# Table: maximum gap near the Fermi level and defect formation energy of point defects in crystals that contain cadmium

Here you find 10 point defects in crystals that contain cadmium, each with its maximum gap near the Fermi level and defect formation energy. These numbers come from r2SCAN calculations run in VASP.

| crystal | crystal structure | defect | max. gap near the Fermi level (eV) | defect formation energy (eV) |
|---|---|---|---|---|
| MgZn2CdO4 | R3m | Cd-on-Mg antisite, cell of 32 atoms | 0.7 | 3.638 |
| Cd5Te4Se | R3m | Cd vacancy (site 3 of 5), cell of 29 atoms | 1.3 | 3.257 |
| ZnCd4Te5 | R3m | Cd vacancy (site 4 of 4), cell of 29 atoms | 1.0 | 2.801 |
| MgZnCd2TeS3 | Pm | S vacancy (next to 1 Cd, 2 Mg and 1 Zn), cell of 31 atoms | 2.0 | 3.784 |
| MgCd2Hg3Te6 | P3m1 | Cd vacancy (site 2 of 2), cell of 35 atoms | 0.2 | 2.690 |
| Mg2Cd2TeSe3 | Pmm2 | Cd-on-Te antisite, cell of 32 atoms | 1.1 | 3.240 |
| Zn5CdTeSe5 | Cm | Te-on-Zn antisite (site 2 of 5), cell of 36 atoms | 0.7 | 3.578 |
| Cd4HgTe4Se | Imm2 | Hg-on-Cd antisite (next to 4 Te), cell of 30 atoms | 0.5 | 0.765 |
| Zn2Cd2HgS5 | R3m | S vacancy (next to 3 Cd and 1 Zn), cell of 29 atoms | 1.2 | 2.734 |
| MgZnCdTe3 | P3m1 | Zn-on-Cd antisite, cell of 24 atoms | 1.6 | 0.001 |

The S vacancy in MgZnCd2TeS3 has the largest maximum gap near the Fermi level of all entries (2.0 eV), while the Cd vacancy in MgCd2Hg3Te6 has the smallest (0.2 eV). If you sort the crystals by maximum gap near the Fermi level, the defect formation energy does not rise or fall in any clear pattern. We treat neutral defects only, with energies for atoms exchanged with the pure elements.